# The band gap, ionisation energy and electron affinity of films that contain arsenic

Calculations with VASP at the PW91 level furnish the band gap, ionisation energy and electron affinity of the 6 films that contain arsenic collected in the following table. The calculations start from structures that had been relaxed with PBE.

```
crystal          crystal structure    film  band gap (eV)  ionisation energy (eV)  electron affinity (eV)
CaCd2As2(11-20)              P-3m1   8.9 Å            0.4                     4.3                    3.91
Al3SbAs2(010)                 Imm2  12.5 Å            0.6                     4.9                    4.27
ZnAs(010)                     Pbca   7.3 Å            1.1                     4.9                    3.87
GaInSbAs(11-20)                R3m   4.4 Å            1.2                     5.0                    3.82
Ga3AlAs4(010)                   Cm  10.2 Å            0.8                     5.1                    4.23
GaAlAs2(100)                Pmn2_1   8.1 Å            1.5                     5.4                    3.86
```

The band gap is largest for GaAlAs2(100), with 1.5 eV, and smallest for CaCd2As2(11-20), with 0.4 eV. On the whole, crystals with a larger band gap also have a higher ionisation energy, though the tendency is not without exceptions. Compare ZnAs(010) with Ga3AlAs4(010): the band gap is larger for ZnAs(010) (1.1 eV, against 0.8 eV), whereas the ionisation energy is lower (4.9 eV, against 5.1 eV). Averaged over the 3 crystals that contain gallium, the band gap is 1.2 eV, compared with 0.7 eV for the others.